Below are the volume per atom and elastic constant C12 of 15 crystals that contain nitrogen, obtained from SevenNet-l3i5 calculations in SevenNet.

| crystal | structure | volume per atom (Å³) | C12 (GPa) |
|---|---|---|---|
| YTi3N | Pm-3m | 16.437 | 78.9 |
| NbMoN2 | P-6 | 11.398 | 332.6 |
| Ga3In2N5 | R3m | 13.457 | 101.3 |
| ScAlN2 | P4/mmm | 10.200 | 85.5 |
| GaAl3N4 | P-43m | 10.893 | 150.4 |
| Ta5MoN6 | P-31m | 10.845 | 279.8 |
| TiMoN2 | P-3m1 | 10.131 | 222.8 |
| Zr3AlMo2N6 | P3m1 | 11.160 | 183.8 |
| TaNbVN3 | P3m1 | 10.110 | 99.3 |
| NbAlN2 | P-6 | 10.963 | 179.6 |
| HfWCN | P4/mmm | 11.408 | 259.8 |
| Zr2V2C3N | R-3m | 10.927 | 171.6 |
| Na3Ga2In3N6 | P-6 | 14.999 | 47.4 |
| NbCr2MoN2 | P4mm | 11.188 | 217.3 |
| Lu2YAlN4 | R3m | 12.532 | 138.9 |

The lowest elastic constant C12, 47.4 GPa, belongs to Na3Ga2In3N6, and the highest, 332.6 GPa, to NbMoN2. Between the volume per atom and the elastic constant C12 of these crystals there is no clear connection.